# Density and mean nearest-neighbour distance for crystals that contain tin

Below are the density and mean nearest-neighbour distance of 10 crystals that contain tin, as calculated using MACE-MPA-0 in MACE 0.3.16. Mean atomic mass is included for reference. It is set by the formula and is not a calculated quantity.

```
crystal     structure  density (g/cm³)  mean nearest-neighbour distance (Å)  mean atomic mass (u)
Sn3Te2Se        P-3m1             6.18                               3.1167                   115
Hf5SnN6          C2/m            12.51                               2.2468                    91
Ni12Sn3Sb        Pmm2             9.51                               2.5627                    74
Sn3P2N2            Pm             5.12                               2.2156                    64
HfSnO4           Cmmm             7.87                               2.0931                    60
MgSnS2         P4/mmm             3.94                               2.7869                    52
NaLaSn2O6        Pmm2             6.04                               2.1568                    50
MgSnS3             Cm             3.51                               2.5206                    48
RbSn2P3O12        R-3             3.97                               1.6772                    34
Al4SiSnO10       Amm2             4.14                               1.8400                    26
```

- Sn3Te2Se shows the largest mean nearest-neighbour distance in the table, at 3.1167 Å, whilst RbSn2P3O12 shows the smallest, at 1.6772 Å.
- Crystals whose mean nearest-neighbour distance is larger mostly show a higher mean atomic mass as well.
- Compare MgSnS2 with Hf5SnN6: mean nearest-neighbour distance 2.7869 Å against 2.2468 Å, mean atomic mass 52 u against 91 u. Here the larger mean nearest-neighbour distance comes with a lower mean atomic mass, contrary to the tendency.